This table covers 15 films with (10-10) faces. Its columns hold the work function and density of states near the Fermi level, which we obtain from PBE calculations in GPAW. Before these calculations, we relax the crystal structures with LDA.

```
crystal	crystal structure	film	work function (eV)	DOS within 0.2 eV of the Fermi level (states/eV per atom)
Cu3Pt3Si2Sn4(10-10)	–	11 Å, Si at the surface	4.7	0.4
Cu3Pt3Sn4Pb2(10-10)	–	11 Å, Pb at the surface	3.9	0.5
CuPtSn2(10-10)	–	11 Å, Sn at the surface	4.3	0.5
Al5W(10-10)	P6_322	8.4 Å	4.2	0.5
TaVC2(10-10)	R-3m	5.2 Å	4.2	0.5
Cu3Pt3Ge2Sn4(10-10)	–	11 Å, Ge at the surface	4.5	0.5
YTaC2(10-10)	R-3m	5.6 Å	3.8	0.6
W2Mo(10-10)	P-3m1	15.4 Å	4.3	0.6
Ru3Mo(10-10)	–	9 Å, Mo at the surface	4.2	1.0
Fe2Ni(10-10)	–	10 Å, Fe at the surface	4.2	1.2
PdRu3(10-10)	–	9 Å, Pd at the surface	5.0	1.2
Ru(10-10)	–	9 Å, Ru at the surface	4.8	1.2
Ti(10-10)	–	13 Å, Ti at the surface	3.6	1.3
Ti4Nb(10-10)	–	13 Å, Nb at the surface	4.0	1.4
Fe4Ni3Ru2(10-10)	–	10 Å, Ru at the surface	4.6	1.4
```

Here the work function gives no clear guide to the density of states near the Fermi level. On average, the work function is 4.7 eV for the 4 crystals that contain ruthenium and 4.2 eV for the others. Of all entries, PdRu3(10-10) shows the largest work function (5.0 eV), while Ti(10-10) shows the smallest work function (3.6 eV).